Formation energies of crystals of three elements

Below, the formation energies of 10 crystals of three elements are shown. These values were obtained from PBE calculations in CP2K. No calculation gives the mean atomic mass. It is read from the formula.

| crystal | structure | formation energy (eV/atom) | mean atomic mass (u) |
|---|---|---|---|
| SrZrC4 | C2/m | -0.036 | 37.81 |
| LaFe4P12 | Im-3 | -0.600 | 43.18 |
| Al2GaAs3 | I-4m2 | -0.434 | 58.08 |
| Ta2VN3 | Pmn2_1 | -1.200 | 75.81 |
| K2ReBr6 | Fm-3m | -1.131 | 82.65 |
| Ga6AgAu | R-3m | -0.018 | 90.40 |
| AlGa6Sb7 | Cm | -0.158 | 92.69 |
| Cd3Ni3Au2 | Pmmm | 0.011 | 113.41 |
| W4BTe | I-4m2 | 1.254 | 145.63 |
| PtPb3P2 | P1 | -0.001 | 146.44 |

Of all entries, the formation energy of W4BTe is highest (1.254 eV/atom). That of Ta2VN3 is lowest (-1.200 eV/atom). When the crystals are compared, a higher mean atomic mass is usually matched by a higher formation energy. K2ReBr6 is an exception. Its mean atomic mass is higher than that of SrZrC4 (82.65 u against 37.81 u). Yet its formation energy, -1.131 eV/atom, is lower than that of SrZrC4, -0.036 eV/atom. Compare W4BTe and PtPb3P2. Their mean atomic mass is close (145.63 u, 146.44 u). Their formation energy clearly differs (1.254 eV/atom, -0.001 eV/atom).